For this comparison I took 11 films that contain tellurium and calculated their band gap and surface energy with PBEsol, using VASP.

```
crystal,crystal structure,film,band gap (eV),surface energy (J/m²)
Sn3Te2Se(11-20),P-3m1,6.6 Å,0.000,0.495
Sc2GeTe3Se(100),Imm2,11.4 Å,0.418,0.251
MnCdTeSe(11-20),R3m,4.4 Å,0.559,0.287
K2BiSbTe4(010),C2/m,6.7 Å,0.586,0.430
LiSbTe2(100),P-42_1m,7.3 Å,0.822,0.287
CaTe(110),rock salt,6.7 Å,0.920,0.739
Cd3Hg2Te5(100),I-4m2,6.9 Å,1.044,0.250
Cd3TeSe2(110),Cmc2_1,13.0 Å,1.214,0.258
BaTe(110),rock salt,9.8 Å,1.459,0.542
HgZnTe2(11-20),P3m1,6.7 Å,1.547,0.199
Zn2Te3O8(001),C2/c,17.3 Å,3.267,0.407
```

Of all the crystals in the table, CaTe(110) has the highest surface energy, 0.739 J/m². The lowest surface energy, 0.199 J/m², belongs to HgZnTe2(11-20). Here the band gap and the surface energy appear to go their own ways. On average, the surface energy is 0.265 J/m² for the 3 crystals that contain cadmium and 0.419 J/m² for the rest.